**Data on crystals that contain tin: Young's modulus and longitudinal speed of sound**

All Young's modulus and longitudinal speed of sound values for the 8 crystals that contain tin below were calculated in VASP 6.6.1 at the PBEsol level.

| crystal | Young's modulus (GPa) | longitudinal speed of sound (km/s) |
|---|---|---|
| Rb2SnBr6 (Fm-3m) | 17 | 2.255 |
| InAuSn2 (P4/mmm) | 21 | 2.841 |
| KInSn (half-Heusler) | 37 | 3.127 |
| SnS2 (Fd-3m) | 67 | 4.205 |
| Be2GeSnAs4 (I-4) | 115 | 5.127 |
| Fe3Sn (Cu3Au type) | 184 | 5.401 |
| Ba2TaSnO6 (P4/mmm) | 202 | 5.618 |
| Ca6SiSnO2 (Fm-3m) | 122 | 6.318 |

There is a general tendency for the longitudinal speed of sound to be higher in crystals whose Young's modulus is higher. Fe3Sn and Ca6SiSnO2 go against this: Fe3Sn has the higher Young's modulus of the two (184 GPa against 122 GPa), yet its longitudinal speed of sound is lower (5.401 km/s against 6.318 km/s).